Mean nearest-neighbour distance and density of crystals that contain cobalt

This table holds calculated mean nearest-neighbour distance and density for 14 crystals that contain cobalt. The method is PBEsol, and the program is GPAW 26.7.0. The mean atomic mass is not a calculated result. It follows from the formula.

| crystal | structure | mean nearest-neighbour distance (Å) | mean atomic mass (u) | density (g/cm³) |
|---|---|---|---|---|
| V2Mn3Ga2Co | R3m | 2.4629 | 58.13 | 8.230 |
| TiAlCoCu | Pmm2 | 2.4080 | 49.33 | 6.385 |
| Mn2CoNiGe2 | P-6m2 | 2.3935 | 62.13 | 8.657 |
| Hf3Zn2Ga3Co | P-6 | 2.5502 | 103.81 | 10.701 |
| AlCo3C | Pm-3m | 1.9987 | 43.16 | 7.123 |
| InCoAu2 | P3m1 | 2.7042 | 141.92 | 14.173 |
| CoCu | C2/m | 2.4167 | 61.24 | 9.290 |
| Al4Co3Ni | R3 | 2.3750 | 42.93 | 5.998 |
| Co4B3 | C2/c | 1.9500 | 38.31 | 7.866 |
| Zr7Co6 | R-3m | 2.6261 | 76.32 | 8.102 |
| Al2CoNi | Cm | 2.4402 | 42.90 | 6.024 |
| NbCo2 | cubic Laves | 2.4868 | 70.26 | 9.517 |
| Hf4Co7Ge6 | Im-3m | 2.4859 | 91.90 | 11.106 |
| CoNiAs2 | Pmma | 2.3868 | 66.87 | 8.160 |

Crystals with a higher mean atomic mass mostly have a larger mean nearest-neighbour distance too. Al2CoNi and CoNiAs2 are one counterexample. The mean atomic mass of CoNiAs2 (66.87 u) is higher than that of Al2CoNi (42.90 u), but the mean nearest-neighbour distance of CoNiAs2 (2.3868 Å) is smaller than that of Al2CoNi (2.4402 Å). Same mean atomic mass within a small margin, 43.16 u for AlCo3C and 42.90 u for Al2CoNi, but a clear gap in mean nearest-neighbour distance: 1.9987 Å and 2.4402 Å. The mean nearest-neighbour distance ranges from 1.9500 Å for Co4B3 up to 2.7042 Å for InCoAu2.

Some of these crystals exist only on paper, and calculations like these do not tell whether all of them can be made.